Covered here: 14 films that contain tungsten, each with its mean nearest-neighbour distance and surface energy as calculated by PBE in CP2K.

```
crystal,crystal structure,film,mean nearest-neighbour distance (Å),surface energy (J/m²)
NbWO4(010),Cmmm,3.5 Å,1.961,1.15
WO2(110),P4_2/mnm,14.0 Å,1.961,1.53
WSi2(0001),P6_422,11.1 Å,2.502,1.93
W2Si3Ge(010),Amm2,6.9 Å,2.540,2.07
NbWSi4(010),P2_1/m,4.6 Å,2.551,2.10
CoWP(010),Pnma,5.6 Å,2.280,2.49
TaWN2(010),Pmc2_1,17.5 Å,2.171,2.53
W6C5(010),C2/m,9.1 Å,2.110,2.77
NbW2(010),Fmmm,4.5 Å,2.634,2.91
WMo2(001),Fmmm,6.7 Å,2.683,2.94
TiW2(001),Fmmm,13.3 Å,2.694,3.05
WMo(010),Cmmm,6.7 Å,2.687,3.12
TaW2(001),Fmmm,13.5 Å,2.730,3.24
NiW2(001),I4/mmm,8.3 Å,2.471,3.26
```

In general, a larger mean nearest-neighbour distance goes with a higher surface energy in this table. For WSi2(0001) (mean nearest-neighbour distance 2.502 Å, surface energy 1.93 J/m²) and W6C5(010) (mean nearest-neighbour distance 2.110 Å, surface energy 2.77 J/m²), the tendency fails: the larger mean nearest-neighbour distance belongs to WSi2(0001), yet its surface energy is lower.